# Computed maximum gap near the Fermi level and defect formation energy, point defects in crystals that contain phosphorus

The data set covers 12 point defects in crystals that contain phosphorus. Their maximum gap near the Fermi level and defect formation energy are computed values, from PBE calculations run in SIESTA 5.4.2.

<table>
<tr><th>crystal</th><th>crystal structure</th><th>defect</th><th>max. gap near the Fermi level (eV)</th><th>defect formation energy (eV)</th></tr>
<tr><td>MgMo2P2O10</td><td>P1</td><td>P vacancy (site 1 of 2), cell of 29 atoms</td><td>1.79</td><td>1.444</td></tr>
<tr><td>Al2AsP</td><td>R3m</td><td>P-on-As antisite, cell of 52 atoms</td><td>1.44</td><td>-0.323</td></tr>
<tr><td>Al4As3P</td><td>Amm2</td><td>H interstitial, cell of 33 atoms</td><td>1.27</td><td>1.846</td></tr>
<tr><td>GaP</td><td>zinc blende</td><td>H interstitial, cell of 33 atoms</td><td>1.06</td><td>2.024</td></tr>
<tr><td>AlIn3P4</td><td>P-4m2</td><td>O interstitial, cell of 33 atoms</td><td>1.04</td><td>-2.097</td></tr>
<tr><td>BP</td><td>I-4m2</td><td>P-on-B antisite, +1.6% biaxial strain in the (001) plane, cell of 32 atoms</td><td>0.52</td><td>2.832</td></tr>
<tr><td>In3AsP2</td><td>C222</td><td>P vacancy (site 1 of 3), cell of 23 atoms</td><td>0.51</td><td>2.229</td></tr>
<tr><td>Al2SbP</td><td>P-4m2</td><td>Sb vacancy, cell of 31 atoms</td><td>0.49</td><td>2.195</td></tr>
<tr><td>GaIn5P6</td><td>P3m1</td><td>Ga-on-In antisite (site 3 of 5), cell of 36 atoms</td><td>0.48</td><td>-0.373</td></tr>
<tr><td>AlGa2As2P</td><td>Imm2</td><td>P vacancy, cell of 29 atoms</td><td>0.34</td><td>3.536</td></tr>
<tr><td>In2PN</td><td>P-4m2</td><td>N vacancy, cell of 31 atoms</td><td>0.28</td><td>0.856</td></tr>
<tr><td>K2Be2AsP</td><td>P-6m2</td><td>Be vacancy (next to 3 P), cell of 23 atoms</td><td>0.27</td><td>1.992</td></tr>
</table>

Across the set, defect formation energy ranges from -2.097 eV for the O interstitial in AlIn3P4 to 3.536 eV for the P vacancy in AlGa2As2P. There is no discernible trend connecting defect formation energy with maximum gap near the Fermi level in this set. For the H interstitial in GaP and the Be vacancy in K2Be2AsP, the defect formation energy is much the same, 2.024 eV as against 1.992 eV. The maximum gap near the Fermi level is not: 1.06 eV for the H interstitial in GaP and 0.27 eV for the Be vacancy in K2Be2AsP. The 4 crystals that contain indium have a mean defect formation energy of 0.154 eV. For the remaining entries the mean is 1.943 eV.